**Table of lattice parameter a, band gap and density for crystals of space group I4/mcm that contain oxygen**

This table gives the lattice parameter a, band gap and density of 8 crystals of space group I4/mcm that contain oxygen, as obtained from AM05 calculations carried out in SIESTA 5.4.2. The mean atomic mass is given for reference. It depends only on the formula and was not computed.

| crystal | a (Å) | band gap (eV) | density (g/cm³) | mean atomic mass (u) |
|---|---|---|---|---|
| SrTiO3 | 5.515 | 1.9 | 5.12 | 36.7 |
| CaSnO3 | 5.585 | 1.9 | 5.35 | 41.4 |
| LaAlO3 | 5.346 | 3.5 | 6.54 | 42.8 |
| SrZrO3 | 5.761 | 3.6 | 5.44 | 45.4 |
| ZnSnO3 | 5.537 | 0.4 | 6.45 | 46.4 |
| SrSnO3 | 5.692 | 1.5 | 6.24 | 50.9 |
| BaZrO3 | 5.928 | 3.1 | 6.23 | 55.3 |
| SnPbO3 | 5.725 | 1.3 | 8.99 | 74.8 |

The lattice parameter a is largest for BaZrO3 (5.928 Å) and smallest for LaAlO3 (5.346 Å). In most cases, a larger lattice parameter a goes together with a higher mean atomic mass. The trend does not hold for SrZrO3 and SrSnO3. Although SrZrO3 has the larger lattice parameter a of the two (5.761 Å against 5.692 Å), its mean atomic mass is lower than that of SrSnO3 (45.4 u against 50.9 u). It is common for AM05 to give band gaps that are smaller than the measured ones.